Crystals that contain phosphorus, Poisson's ratio, elastic constant C44 and entropy at 298 K from calculation

For 12 crystals that contain phosphorus, Poisson's ratio, elastic constant C44 and entropy at 298 K were computed at the PBEsol level using VASP 6.6.1 and are summarized in the table. The mean atomic mass column is obtained from composition alone, not from the calculations.

| crystal | Poisson's ratio | C44 (GPa) | entropy at 298 K (J/(K·mol of atoms)) | mean atomic mass (u) |
|---|---|---|---|---|
| Al2GaP3 (P3m1) | 0.265 | 42.3 | 23.0 | 36 |
| Al3PN2 (P3m1) | 0.297 | 47.3 | 15.1 | 23 |
| AlB3P4 (P-43m) | 0.201 | 118.2 | 13.5 | 23 |
| GaIn3As3P (R3m) | 0.289 | 26.4 | 36.2 | 84 |
| AlIn3P4 (P-4m2) | 0.289 | 46.1 | 29.5 | 62 |
| Ga4AsP3 (P-4m2) | 0.243 | 64.0 | 27.9 | 56 |
| In3P2N (P3m1) | 0.323 | 28.0 | 30.6 | 70 |
| BaRh2P2 (I4/mmm) | 0.267 | 39.8 | 31.6 | 81 |
| SrRh2P2 (I4/mmm) | 0.303 | 26.8 | 31.7 | 71 |
| In2PN (P-4m2) | 0.328 | 43.9 | 28.6 | 69 |
| In4BiP3 (I-42m) | 0.299 | 34.2 | 37.3 | 95 |
| AlIn2Sb2P (I-4m2) | 0.286 | 33.7 | 36.9 | 89 |

The elastic constant C44 ranges from 26.4 GPa for GaIn3As3P to 118.2 GPa for AlB3P4. Crystals with a higher elastic constant C44 tend to have a lower entropy at 298 K. For In4BiP3 and SrRh2P2 the trend does not hold: In4BiP3 has the higher elastic constant C44 (34.2 GPa, 26.8 GPa for SrRh2P2), and its entropy at 298 K of 37.3 J/(K·mol of atoms) is higher than the 31.7 J/(K·mol of atoms) of SrRh2P2. A second exception is AlIn3P4 against Al2GaP3: the elastic constant C44 of AlIn3P4 is higher (46.1 GPa against 42.3 GPa), yet its entropy at 298 K is higher (29.5 J/(K·mol of atoms) against 23.0 J/(K·mol of atoms)).